Band gaps of crystals that contain gallium

The values below are calculated with r2SCAN+D3(BJ) in VASP 6.6.1 and cover the band gaps of 11 crystals that contain gallium. The calculations start from structures relaxed with r2SCAN. The calculations do not produce the mean atomic mass, which follows from the chemical formula.

```
crystal     structure  band gap (eV)  mean atomic mass (u)
AlGa2InP4        P3m1          1.423                    51
AlGa2As3           Pm          1.334                    65
Ga2In2AsP3         Cm          1.070                    67
Al2Ga3InP6         Cm          0.868                    47
AlGa3In2P6         Cm          0.842                    54
Ga3Sb2P          Imm2          0.506                    81
AlGa4Sb5           Cm          0.503                    91
AlGaIn3Sb5         Pm          0.260                   105
Ga2InSb2P        P3m1          0.000                    88
Ga3SbAs2         P2/m          0.000                    80
GaInAsN            Cm          0.000                    68
```

Averaged over the 5 crystals that contain antimony, the band gap is 0.254 eV, compared with 0.923 eV for the rest. A larger band gap largely goes together with a lower mean atomic mass, though not for every pair of crystals. Compared with Ga3SbAs2, AlGa4Sb5 has a larger band gap (0.503 eV against 0.000 eV) but a higher mean atomic mass (91 u against 80 u), contrary to the trend. AlGa2As3 and Al2Ga3InP6 form a further counterexample. Although AlGa2As3 has the larger band gap (1.334 eV versus 0.868 eV), it has a higher mean atomic mass, with 65 u against 47 u for Al2Ga3InP6.